The table below lists the volume per atom and band gap of 10 crystals of space group Cm that contain phosphorus, calculated with PBE in SIESTA. Note on the columns: the mean atomic mass is obtained from the formula, not from the calculations.

| crystal | volume per atom (Å³) | band gap (eV) | mean atomic mass (u) |
|---|---|---|---|
| Al8AsP7 | 21.40 | 1.48 | 31.7 |
| Ga8AsP7 | 21.56 | 1.37 | 53.1 |
| GaInP2 | 23.96 | 0.84 | 61.6 |
| Al2GaIn3As3P3 | 25.28 | 0.86 | 65.5 |
| In8AsP7 | 27.16 | 0.37 | 75.6 |
| Al3GaSb3P | 27.92 | 0.34 | 68.4 |
| AlGa3Sb3P | 28.01 | 0.00 | 79.1 |
| Al5In3Sb4As2P2 | 28.32 | 0.40 | 73.6 |
| In4SbAsP2 | 30.04 | 0.00 | 89.7 |
| In4SbAs2P | 30.86 | 0.00 | 95.2 |

As a rule, though not without exception, a crystal with a higher mean atomic mass has a smaller band gap. The trend does not hold for every pair. Al2GaIn3As3P3 has the higher mean atomic mass (65.5 u against 61.6 u), yet its band gap is larger than that of GaInP2 (0.86 eV against 0.84 eV).

With PBE, volumes tend to be slightly too large, and densities correspondingly slightly too low.